### Crystals that contain zinc: density and volume per atom

The values of density and volume per atom shown here for 17 crystals that contain zinc were obtained from calculations with optB88-vdW, run in CP2K. The mean atomic mass depends only on the formula of a crystal and is therefore not part of the calculated results.

\begin{tabular}{lrrrr}
\hline
crystal & structure & density (g/cm³) & volume per atom (Å³) & mean atomic mass (u) \\
\hline
Zn2SiGeP4 & I-4 & 3.67 & 20.123 & 44.4 \\
Zn3Ag & P-6m2 & 7.89 & 15.994 & 76.0 \\
ZnCdSe2 & R3m & 5.20 & 26.804 & 83.9 \\
Zn3Cd3Se5S & P3m1 & 5.07 & 26.202 & 80.0 \\
ZnGe4PbN2 & P-6m2 & 6.61 & 18.549 & 73.9 \\
ZnAu2SiSe4 & I-4 & 6.73 & 24.769 & 100.4 \\
ZnTe & zinc blende & 5.34 & 29.977 & 96.5 \\
ZnCdAsCl & P3m1 & 4.39 & 27.257 & 72.0 \\
ZnSiN2 & R3m & 4.66 & 10.812 & 30.4 \\
MgZn3Se4 & Pm-3m & 5.52 & 20.154 & 67.0 \\
Ti4ZnPbN2 & P-6m2 & 7.12 & 14.341 & 61.5 \\
ZnPbSe2 & P3m1 & 5.72 & 31.227 & 107.6 \\
ZnPbTe2 & P3m1 & 5.74 & 38.186 & 131.9 \\
ZnCdSeS & P-6m2 & 4.43 & 27.039 & 72.2 \\
Sr2ZnN2 & I4/mmm & 4.61 & 19.337 & 53.7 \\
ZnSiN2 & P-6m2 & 4.05 & 12.458 & 30.4 \\
ZrZn2 & cubic Laves & 7.25 & 16.946 & 74.0 \\
\hline
\end{tabular}

In volume per atom, the table spans from ZnSiN2 (R3m), at 10.812 Å³, up to ZnPbTe2, at 38.186 Å³. There is a general tendency for a larger volume per atom to go with a higher mean atomic mass.

The comparison of MgZn3Se4 with Zn3Ag runs against the tendency: the volume per atom of MgZn3Se4 is larger (20.154 Å³ against 15.994 Å³), whereas its mean atomic mass is lower (67.0 u against 76.0 u). The comparison of ZnCdAsCl with ZnAu2SiSe4 also runs against the tendency. The volume per atom of ZnCdAsCl is larger (27.257 Å³ versus 24.769 Å³), but its mean atomic mass is lower (72.0 u versus 100.4 u). Of the crystals in the table, 5 contain nitrogen. Their mean volume per atom is 15.099 Å³, against 25.390 Å³ for the others.